Calculated distance to the site's neighbours and change in volume per atom of point defects in crystals that contain selenium

The table lists the distance to the site's neighbours and change in volume per atom of 9 point defects in crystals that contain selenium, calculated with GFN1-xTB in tblite 0.8.0.

| crystal | crystal structure | defect | mean distance to neighbours (Å) | change in volume (%) |
|---|---|---|---|---|
| MoSe2 | P6_3/mmc | W-doped, −3% biaxial strain in the (0001) plane, cell of 24 atoms | 2.5094 | -0.36 |
| MoSeS | P-3m1 | 25% N, −3% biaxial strain in the (0001) plane | 2.0195 | -3.42 |
| Mo3Se4 | R-3 | 6.25% Te | 2.7685 | 0.32 |
| W2SeS3 | P-3m1 | 16.7% As | 2.5308 | -2.50 |
| Ti2SeS | Imm2 | 12.5% Te | 2.8846 | 2.98 |
| W3SeS5 | Cm | Mo-doped, cell of 27 atoms | 2.4619 | 0.20 |
| WMoSeS3 | P3m1 | As-doped, cell of 24 atoms | 2.5695 | -1.84 |
| Bi2Se | I4_1/amd | C-doped, cell of 24 atoms | 2.3393 | -3.89 |
| PbSe | rock salt | 12.5% I | 3.1456 | 4.60 |

A larger change in volume per atom mostly goes with a larger distance to the site's neighbours. Mo-doped W3SeS5 departs from this trend: its change in volume per atom of 0.20 % exceeds the -2.50 % of W2SeS3 with 16.7% As, yet its distance to the site's neighbours of 2.4619 Å is smaller than the 2.5308 Å of W2SeS3 with 16.7% As. At the extremes of distance to the site's neighbours lie PbSe with 12.5% I, with 3.1456 Å, and MoSeS with 25% N, with 2.0195 Å.